We calculated the volume per atom and density of states near the Fermi level of 9 crystals that contain sulfur. The method was SCAN, and the program was VASP 6.6.1. The results fill the table below.

| crystal | volume per atom (Å³) | DOS within 0.2 eV of the Fermi level (states/eV per atom) |
|---|---|---|
| KCu4S3 (P4/mmm) | 17.074 | 0.43 |
| NbMoS3 (P2_1/m) | 17.344 | 0.31 |
| ScS (rock salt) | 17.698 | 0.51 |
| MoS2 (rutile) | 18.394 | 0.59 |
| NbSF2 (P4/mmm) | 19.844 | 0.50 |
| VPbS3 (cubic perovskite) | 19.958 | 0.61 |
| GaInS2 (P4/mmm) | 20.116 | 0.33 |
| AuS (zinc blende) | 21.443 | 0.72 |
| BaTiS3 (cubic perovskite) | 22.406 | 0.16 |

AuS has the highest density of states near the Fermi level in the table, at 0.72 states/eV per atom. BaTiS3 has the lowest, at 0.16 states/eV per atom. There is no obvious pattern between the density of states near the Fermi level and the volume per atom in these data.